Listed here are the distance to the site's neighbours and change in volume per atom of 13 point defects in crystals that contain silicon, as obtained from PET-OMat-S calculations run in UPET.

| crystal | crystal structure | defect | mean distance to neighbours (Å) | change in volume (%) |
|---|---|---|---|---|
| SiGeSnN4 | Cm | Sb-doped, cell of 28 atoms | 2.1051 | -0.18 |
| NiSi | P2_13 | Sn-doped, cell of 32 atoms | 2.5843 | 2.94 |
| Pt4Si3Ge | Pm | Cu-doped, cell of 32 atoms | 2.6676 | -0.56 |
| ZrTiCoSi2 | I-4m2 | 20% Ta | 2.5763 | 0.70 |
| Si3Ge5 | P3m1 | 20% P | 2.3458 | -3.37 |
| Si7Sn | R3m | In-doped, cell of 32 atoms | 2.5378 | -0.18 |
| LuYSi2O7 | C2 | 4.76% N | 1.7007 | 0.23 |
| Si7Ge | I-42m | P-doped, cell of 32 atoms | 2.3613 | -0.64 |
| Si2GeSn3N8 | C2 | In-doped, cell of 28 atoms | 2.1172 | 4.42 |
| HfSiO4 | I4_1/amd | 25% V | 2.1511 | -1.89 |
| Si4GeC3 | P-43m | H-doped, cell of 32 atoms | 2.2149 | -0.10 |
| Si3N4 | P6_3/m | Zn-doped, cell of 28 atoms | 1.9297 | 3.01 |
| SiGe | Cm | 16.7% Co | 2.2665 | -2.90 |

Sorting the crystals by change in volume per atom does not bring the distance to the site's neighbours into any recognisable order. The 3 crystals that contain nitrogen have a mean change in volume per atom of 2.42 %. For the others, the mean is -0.58 %. The change in volume per atom ranges from -3.37 % for Si3Ge5 with 20% P to 4.42 % for In-doped Si2GeSn3N8.